## Computed maximum atomic spin moment and change in volume per atom for point defects in crystals that contain cobalt

For 7 point defects in crystals that contain cobalt, the maximum atomic spin moment and change in volume per atom come from calculations with PBEsol in VASP. The table collects them.

| crystal | crystal structure | defect | max. spin moment of an atom (μB) | change in volume (%) |
|---|---|---|---|---|
| TaCo4Mo | F-43m | Mn-doped, cell of 24 atoms | 2.0 | -1.617 |
| CoPt | P4/mmm | 25% Ir | 1.7 | -1.113 |
| Cr2CoO4 | spinel | Ga-doped, cell of 28 atoms | 2.8 | -0.122 |
| Al4Co3Ir | P4/mmm | 8.33% Mn | 0.0 | 0.235 |
| CsCoCl3 | P6_3/mmc | 25% Cu | 2.5 | 0.332 |
| Co3O4 | Fd-3m | Mg-doped, cell of 28 atoms | 2.2 | 0.993 |
| TiCo2Sn | Heusler | Pd-doped, cell of 32 atoms | 1.0 | 1.349 |

The change in volume per atom ranges from -1.617 % for Mn-doped TaCo4Mo to 1.349 % for Pd-doped TiCo2Sn. Across these crystals, the change in volume per atom says little about the maximum atomic spin moment.